# Table of formation energy and band gap for crystals that contain chlorine

Using CP2K 2026.2 with optB88-vdW, formation energy and band gap were computed for 19 crystals that contain chlorine, and these values make up the table below.

```
crystal,formation energy (eV/atom),band gap (eV)
InAgAsCl (I2_12_12_1),-0.3320,0.0
InAuBrCl (Amm2),-0.6065,0.0
AuBiCl4 (C2/m),-0.7546,0.9
CuAgTcCl6 (R3),-0.7729,0.0
SnCl4 (C2/c),-1.0378,1.7
CdGe2Cl6 (P-3m1),-1.1371,2.6
RbAuCl4 (P2_1/c),-1.1697,1.0
Cs4Bi3Cl3 (Cm),-1.2091,0.0
Ba2C2S2IN2Cl (Pm),-1.2146,4.0
Cs4As3Cl3 (Cm),-1.2479,0.4
LiCuCl2 (P4/mmm),-1.2674,0.3
Cs2PdBr3Cl (Amm2),-1.5327,1.2
CaGeCl4 (P4/nmm),-1.7031,3.1
TiCl4 (C2/c),-1.8651,2.2
Hf2Ti2Br3N4Cl (Pm),-1.9214,1.2
BaGeCl4 (P4/nmm),-1.9577,3.0
HfCl4 (P2/c),-2.1144,3.8
ZrCl4 (P2/c),-2.1159,3.4
HfNCl (Pmmn),-2.1907,2.3
```

As a rule, though not without exceptions, a larger band gap goes with a lower formation energy in this table. SnCl4 runs against this trend. Its band gap is larger than that of LiCuCl2 (1.7 eV against 0.3 eV), yet its formation energy is higher (-1.0378 eV/atom against -1.2674 eV/atom). If only the 3 crystals that contain hafnium are taken, the mean formation energy is -2.0755 eV/atom. Without them it is -1.2453 eV/atom. Of all entries, InAgAsCl shows the highest formation energy (-0.3320 eV/atom), while HfNCl shows the lowest (-2.1907 eV/atom).